The table lists the density of states near the Fermi level, work function and mean nearest-neighbour distance of 11 films that contain titanium, all calculated with PBEsol in VASP 6.6.1.

<table>
<tr><th>crystal</th><th>crystal structure</th><th>film</th><th>DOS within 0.2 eV of the Fermi level (states/eV per atom)</th><th>work function (eV)</th><th>mean nearest-neighbour distance (Å)</th></tr>
<tr><td>ZrTi4N5(001)</td><td>Immm</td><td>7.6 Å</td><td>0.521</td><td>3.0</td><td>2.014</td></tr>
<tr><td>HfTi2N3(110)</td><td>I4/mmm</td><td>8.7 Å</td><td>0.475</td><td>2.5</td><td>2.056</td></tr>
<tr><td>HfTiN(100)</td><td>Cmmm</td><td>7.0 Å</td><td>0.708</td><td>3.6</td><td>2.097</td></tr>
<tr><td>TiTa2W2C5(110)</td><td>I4/mmm</td><td>6.6 Å</td><td>0.549</td><td>3.9</td><td>2.103</td></tr>
<tr><td>TiTaNbC3(110)</td><td>I4mm</td><td>8.8 Å</td><td>0.249</td><td>3.8</td><td>2.105</td></tr>
<tr><td>HfTiCN(110)</td><td>P4/mmm</td><td>8.9 Å</td><td>0.256</td><td>3.3</td><td>2.129</td></tr>
<tr><td>Zr2Hf3TiN6(100)</td><td>C2/m</td><td>4.7 Å</td><td>0.626</td><td>3.4</td><td>2.145</td></tr>
<tr><td>TiCo2Sn(110)</td><td>Heusler</td><td>6.4 Å</td><td>0.682</td><td>4.4</td><td>2.486</td></tr>
<tr><td>TiCuRuW(110)</td><td>P4mm</td><td>8.8 Å</td><td>0.870</td><td>4.7</td><td>2.526</td></tr>
<tr><td>TiTa2Ru3(101)</td><td>P4/mmm</td><td>8.7 Å</td><td>0.766</td><td>4.1</td><td>2.577</td></tr>
<tr><td>TiZnPd2(110)</td><td>P4/mmm</td><td>6.8 Å</td><td>0.828</td><td>4.5</td><td>2.614</td></tr>
</table>

TiTaNbC3(110) has the lowest density of states near the Fermi level of the set and TiCuRuW(110) the highest, with 0.249 states/eV per atom and 0.870 states/eV per atom. The work function and the density of states near the Fermi level mostly rise together in this table. Compare TiTaNbC3(110) with ZrTi4N5(001): the work function of TiTaNbC3(110), 3.8 eV, exceeds that of ZrTi4N5(001), 3.0 eV, yet the density of states near the Fermi level of TiTaNbC3(110), 0.249 states/eV per atom, is lower than the 0.521 states/eV per atom of ZrTi4N5(001). A further exception involves TiTa2W2C5(110) and HfTiN(100). The work function of TiTa2W2C5(110) is larger than that of HfTiN(100) (3.9 eV versus 3.6 eV), but the density of states near the Fermi level of TiTa2W2C5(110), at 0.549 states/eV per atom, is lower than the 0.708 states/eV per atom of HfTiN(100). Of the crystals in the table, 3 contain carbon. Their mean density of states near the Fermi level is 0.351 states/eV per atom, against 0.684 states/eV per atom for the remainder.